The following data cover 7 crystals of space group P4/mmm. For each crystal they give the density, maximum zone-centre phonon frequency without LO shift and minimum direct gap, calculated with PBE in the unnamed plane-wave code.

| crystal | density (g/cm³) | max. phonon at Γ, no LO shift (cm⁻¹) | minimum direct gap (eV) |
|---|---|---|---|
| K2SnPbI6 | 3.8 | 112.3 | 0.8 |
| TaInGe2O6 | 6.6 | 780.5 | 1.6 |
| TaInSn2O6 | 7.4 | 738.8 | 1.8 |
| KLaTi2O6 | 5.0 | 707.1 | 2.1 |
| TaInPb2O6 | 9.4 | 732.6 | 2.4 |
| LuYSc2O6 | 5.8 | 788.4 | 2.5 |
| Ca2ZrHfO6 | 5.3 | 799.8 | 3.7 |

The data show a tendency for the minimum direct gap and the maximum zone-centre phonon frequency without LO shift to move together. A crystal with a larger minimum direct gap mostly has a higher maximum zone-centre phonon frequency without LO shift. One exception concerns KLaTi2O6 and TaInGe2O6. Of the two, KLaTi2O6 has the larger minimum direct gap, at 2.1 eV compared with 1.6 eV. Its maximum zone-centre phonon frequency without LO shift of 707.1 cm⁻¹ is nevertheless lower than the 780.5 cm⁻¹ found for TaInGe2O6.

At 799.8 cm⁻¹, the maximum zone-centre phonon frequency without LO shift of Ca2ZrHfO6 is the highest in the set. At 112.3 cm⁻¹, that of K2SnPbI6 is the lowest. In the series TaInGe2O6 780.5 cm⁻¹, TaInSn2O6 738.8 cm⁻¹, TaInPb2O6 732.6 cm⁻¹, one element moves down a group while the rest stays fixed. The maximum zone-centre phonon frequency without LO shift falls at every step.